## Heat capacity at 300 K and Debye temperature of crystals of space group P4/nmm

Here we compare heat capacity at 300 K and Debye temperature for 8 crystals of space group P4/nmm. The values come from calculations with PET-OMAD-S, run in UPET.

| crystal | isobaric heat capacity at 300 K (J/(K·mol of atoms)) | elastic Debye temperature (K) |
|---|---|---|
| TaMoN | 20 | 501 |
| HfSiO | 22 | 473 |
| HfSiS | 22 | 426 |
| HfSiSe | 23 | 366 |
| TiAu | 24 | 309 |
| RbLiSe | 24 | 222 |
| ZrAg | 24 | 285 |
| LaAgSb2 | 25 | 215 |

As a rule, a higher heat capacity at 300 K goes with a lower Debye temperature. Some crystals may not follow it. TaMoN has the highest Debye temperature in the table, at 501 K. LaAgSb2 has the lowest Debye temperature, at 215 K.